Data set of crystals of space group I4/m with shear modulus, volume per atom and minimum optical phonon frequency

This table lists 18 crystals of space group I4/m with their shear modulus, volume per atom and minimum optical phonon frequency. All values were calculated with PET-OMAD-S in UPET.

```
crystal   shear modulus (GPa)  volume per atom (Å³)  min. optical phonon at Γ (cm⁻¹)
Li4WO4                     76                10.047                            226.4
ZrTi4N5                   146                 9.846                            185.9
Sc4InN5                   135                11.419                            167.6
Hf5CN4                    166                11.540                            133.0
AgW4                       81                15.950                            129.5
ZrHf4N5                   153                11.449                            123.0
ScAg4                      42                17.148                            109.0
Sc4AlN5                   158                10.626                            108.0
Re5As4                     55                16.590                            103.7
HfNb4N5                   142                10.759                             99.0
B2Te5                      28                25.446                             78.8
Y4HfN5                    140                13.530                             77.3
Sn4S5                      21                23.666                             68.0
Y5AuTe4                    28                27.484                             48.5
Cs5Br4Cl                    6                45.320                             32.5
CdPb4Te5                   20                32.088                            −32.6
Ta4WC5                    148                10.805                            −63.0
YAl4N5                    145                 9.704                           −169.6
```

Of all entries, Hf5CN4 has the highest shear modulus (166 GPa) and Cs5Br4Cl the lowest (6 GPa). On the whole, volume per atom and shear modulus move in opposite directions: where the volume per atom is larger, the shear modulus tends to be lower. Not every pair follows this. Hf5CN4 has a larger volume per atom than Li4WO4, 11.540 Å³ against 10.047 Å³, yet its shear modulus is higher: 166 GPa against 76 GPa. Where the table gives a negative phonon frequency, read it as imaginary. This indicates that the structure, in the form used here, is not stable.